# Films that contain nitrogen, calculated surface energy, electron affinity, mean nearest-neighbour distance and ionisation energy

16 films that contain nitrogen. Columns: surface energy, electron affinity, mean nearest-neighbour distance and ionisation energy. Values calculated with PBE, run in GPAW.

| crystal | crystal structure | film | surface energy (J/m²) | electron affinity (eV) | mean nearest-neighbour distance (Å) | ionisation energy (eV) |
|---|---|---|---|---|---|---|
| ZnGeN2(11-20) | P3m1 | 8.0 Å | 1.1 | 5.1 | 1.88 | 5.20 |
| YN(001) | rock salt | 9.8 Å | 1.0 | 2.9 | 2.35 | 3.17 |
| AlB2N3(010) | Cm | 6.6 Å | 1.3 | 2.8 | 1.54 | 4.98 |
| AlN(10-10) | P6_3/mmc | 11.5 Å | 1.8 | 2.9 | 1.90 | 4.66 |
| ScAlN2(100) | C2/m | 6.6 Å | 1.0 | 2.7 | 2.09 | 3.99 |
| HfNF(001) | P-1 | 10.6 Å | 1.3 | 3.0 | 2.05 | 5.21 |
| In2AsN(100) | Pmn2_1 | 7.8 Å | 0.3 | 4.4 | 2.25 | 5.12 |
| ScN(001) | rock salt | 4.5 Å | 1.2 | 2.8 | 2.13 | 3.35 |
| NaGeN(11-20) | P6_3mc | 7.8 Å | 0.7 | 2.2 | 2.09 | 3.03 |
| ZnSnN2(11-20) | R3m | 5.1 Å | 1.2 | 5.0 | 1.98 | 5.25 |
| Ti2NCl(11-20) | P-6m2 | 4.5 Å | 0.9 | 4.1 | 2.13 | 4.14 |
| BeSiN2(110) | I-42d | 10.1 Å | 2.4 | 3.7 | 1.72 | 6.11 |
| InN(11-20) | wurtzite | 9.0 Å | 1.3 | 5.0 | 2.14 | 5.35 |
| Sr2NF(11-20) | R-3m | 5.7 Å | 1.0 | 2.4 | 2.48 | 2.45 |
| YAl3N4(010) | Cm | 4.9 Å | 1.4 | 2.8 | 1.89 | 4.33 |
| ZnSiN2(11-20) | P3m1 | 9.2 Å | 0.9 | 4.1 | 1.78 | 5.13 |

Crystals with a higher ionisation energy mostly have a larger electron affinity as well. Counterexample: ionisation energy of BeSiN2(110) is higher than that of ZnGeN2(11-20) (6.11 eV, 5.20 eV), yet the electron affinity of BeSiN2(110) is smaller (3.7 eV, 5.1 eV). AlB2N3(010) and Ti2NCl(11-20) also go against the trend: AlB2N3(010) has the higher ionisation energy (4.98 eV vs. 4.14 eV), but its electron affinity is smaller (2.8 eV vs. 4.1 eV). The highest ionisation energy belongs to BeSiN2(110) (6.11 eV) and the lowest to Sr2NF(11-20) (2.45 eV). The ionisation energy of HfNF(001) (5.21 eV) is close to that of In2AsN(100) (5.12 eV), but their electron affinity values are 3.0 eV and 4.4 eV. Crystals that contain zinc: 3, mean ionisation energy 5.19 eV. All others: mean 4.30 eV.